I've put the net spin moments per atom of 13 crystals of three elements into the table below. The figures come from GAM calculations run in VASP. I should mention that the crystal structures were relaxed beforehand with r2SCAN, not with the method used here. The mean atomic masses come straight from the chemical formulae rather than from the calculations.

```
crystal            mean atomic mass (u)  net moment per atom (μB)
Mn3GaCo4 (I4/mmm)                  58.8                     1.870
V3GaCo4 (I4/mmm)                   57.3                     0.744
YFeCo (Imma)                       67.9                     1.081
ZrNiO3 (R-3)                       39.6                     0.400
ZrFeCo (Imma)                      68.7                     1.012
InMoO4 (Cmmm)                      45.8                     0.167
TiVO4 (I4_1md)                     27.1                     0.167
LaFeCo (Imma)                      84.6                     1.026
Ti3VO8 (Immm)                      26.9                     0.083
ScFeCo (Imma)                      53.2                     1.065
TiNiO3 (R-3)                       30.9                     0.400
NiAsO4 (I4_1md)                    32.9                     0.167
NiMoO3 (R-3)                       40.5                     0.206
```

The table suggests that the mean atomic mass tends to be higher in crystals whose net spin moment per atom is larger, at least as a rule. The trend breaks down for TiNiO3 and InMoO4. Although TiNiO3 has the larger net spin moment per atom of the two (0.400 μB and 0.167 μB), its mean atomic mass is lower than that of InMoO4 (30.9 u and 45.8 u). Of all the crystals here, Mn3GaCo4 has the largest net spin moment per atom (1.870 μB) and Ti3VO8 the smallest (0.083 μB). Along ScFeCo 1.065 μB, YFeCo 1.081 μB, LaFeCo 1.026 μB, where one element moves down its group, the net spin moment per atom does not change in a single direction. If you take the 7 crystals that contain oxygen, their mean net spin moment per atom comes to 0.227 μB, against 1.133 μB for the remainder.